This table covers 10 crystals of space group Fm-3m that contain oxygen. Its columns give the band gaps, computed with PBE using PySCF. The mean atomic mass is the exception among the columns. It follows from the formula alone.

| crystal | band gap (eV) | mean atomic mass (u) |
|---|---|---|
| Sr2HfGeO6 | 4.1 | 52 |
| Sr2HfSnO6 | 3.7 | 57 |
| Ba2YTaO6 | 3.4 | 64 |
| Ba2TaBiO6 | 2.8 | 76 |
| Ba2TiSnO6 | 2.5 | 54 |
| Sr2HfPbO6 | 2.4 | 66 |
| Ba2ZrTiO6 | 2.2 | 51 |
| K2TaNbO6 | 1.7 | 45 |
| Ba2TiPbO6 | 1.3 | 63 |
| BaSn2PbO6 | 0.4 | 68 |

In the table, Sr2HfGeO6 has the largest band gap. That value is 4.1 eV. At the other end sits BaSn2PbO6, with 0.4 eV. Does the mean atomic mass follow the band gap? In this table, not in any clear way. PBE usually underestimates band gaps compared with measurements.